Maximum atomic orbital moment and maximum atomic spin moment of point defects in crystals that contain molybdenum

Below are 7 point defects in crystals that contain molybdenum with their maximum atomic orbital moment and maximum atomic spin moment, each calculated with PBEsol+SOC using VASP. Geometries were relaxed with r2SCAN in a preceding step.

```
crystal  crystal structure                      defect  max. orbital moment of an atom (μB)  max. spin moment of an atom (μB)
MgMoO4                C2/m  Cu-doped, cell of 24 atoms                                 0.10                               0.6
SrMoO4              I4_1/a  Ti-doped, cell of 24 atoms                                 0.01                               0.5
Zn3MoN4             Pmn2_1   C-doped, cell of 32 atoms                                 0.00                               0.2
MoBiF6                 R-3  Sb-doped, cell of 32 atoms                                 0.11                               2.5
ZnMoO4                P2/c  Cu-doped, cell of 24 atoms                                 0.11                               0.6
MoB2                P6/mmm  Cr-doped, cell of 24 atoms                                 0.00                               1.6
NiMoO4                P2/c  Fe-doped, cell of 24 atoms                                 0.14                               3.7
```

The maximum atomic spin moment tends to be larger where the maximum atomic orbital moment is larger. One exception: Cu-doped MgMoO4 has a larger maximum atomic orbital moment than Cr-doped MoB2 (0.10 μB against 0.00 μB), while its maximum atomic spin moment is smaller (0.6 μB against 1.6 μB). Mean maximum atomic orbital moment: 0.09 μB for the 4 crystals that contain oxygen, 0.04 μB for the rest.